Crystals of space group Pm-3m: calculated Poisson's ratio, band gap and Debye temperature

Using WC as implemented in SIESTA 5.4.2, we computed the Poisson's ratio, band gap and Debye temperature of 7 crystals of space group Pm-3m. The table below summarizes these values.

```
crystal   Poisson's ratio  band gap (eV)  elastic Debye temperature (K)
Ti3NbN4             0.227           0.00                         879.41
Li8SeS3             0.185           3.03                         501.97
Li8Se3S             0.200           3.05                         406.05
SrPb3O4             0.294           0.00                         286.54
MgSn3Se4            0.275           0.00                         260.29
Pb4SeS3             0.268           0.29                         227.52
Pb4Se3S             0.269           0.23                         212.82
```

There is a broad tendency for the band gap to be smaller in crystals whose Poisson's ratio is higher. Compare Pb4Se3S with Ti3NbN4. The Poisson's ratio is higher for Pb4Se3S (0.269 against 0.227), but the band gap of Pb4Se3S is larger (0.23 eV against 0.00 eV). It is usual for WC to give band gaps that are smaller than those found by measurement.